## Work function, surface energy and density of states near the Fermi level of films with (110) faces

Below are work function, surface energy and density of states near the Fermi level for 7 films with (110) faces. All values come from PBE calculations run in CP2K 2026.2.

| crystal | crystal structure | film | work function (eV) | surface energy (J/m²) | DOS within 0.2 eV of the Fermi level (states/eV per atom) |
|---|---|---|---|---|---|
| Nb6C5(110) | C2/m | 9.1 Å | 3.31 | 2.8 | 0.51 |
| ZrOs(110) | CsCl type | 7.0 Å | 4.49 | 2.4 | 0.95 |
| In4Ni(110) | Ccce | 8.3 Å | 4.02 | 0.5 | 0.57 |
| Y2ZnPt(110) | P4/mmm | 12.6 Å | 3.44 | 1.1 | 0.69 |
| HfTi3N4(110) | P4/mmm | 6.5 Å | 2.67 | 1.3 | 0.38 |
| NbAlRu2(110) | Heusler | 8.7 Å | 4.61 | 2.5 | 0.58 |
| Ir(110) | fcc | 8.2 Å | 4.91 | 2.9 | 1.24 |

- No crystal in the table exceeds the density of states near the Fermi level of Ir(110), 1.24 states/eV per atom, and none falls below that of HfTi3N4(110), 0.38 states/eV per atom.
- Crystals with larger work functions mostly have higher densities of states near the Fermi level as well.
- Compare In4Ni(110) and Y2ZnPt(110). With 4.02 eV, the work function of In4Ni(110) is larger than the 3.44 eV of Y2ZnPt(110), yet its density of states near the Fermi level, 0.57 states/eV per atom, is lower than 0.69 states/eV per atom.